Longitudinal speed of sound, formation energy and elastic constant C44 of selected crystals that contain aluminium

The table lists the longitudinal speed of sound, formation energy and elastic constant C44 of 6 crystals that contain aluminium, calculated at the LDA level with SIESTA.

```
crystal,longitudinal speed of sound (km/s),formation energy (eV/atom),C44 (GPa)
AlCo (CsCl type),7.6,-0.6943,159.73
Al2NiCu (P4/mmm),6.7,-0.4866,133.92
AlCd2AgTe4 (I-42m),3.5,-0.2649,21.79
AlP (zinc blende),7.9,-0.6067,60.96
NaAlGe (half-Heusler),5.5,-0.1055,32.89
AlAg (R-3m),4.8,-0.1027,35.08
```

In general, the formation energy is lower where the longitudinal speed of sound is higher, although the relation is not strict. One departure from the trend concerns AlP and AlCo: the longitudinal speed of sound of AlP is higher (7.9 km/s versus 7.6 km/s), yet its formation energy (-0.6067 eV/atom) is higher than that of AlCo (-0.6943 eV/atom). The formation energy ranges from -0.6943 eV/atom for AlCo to -0.1027 eV/atom for AlAg.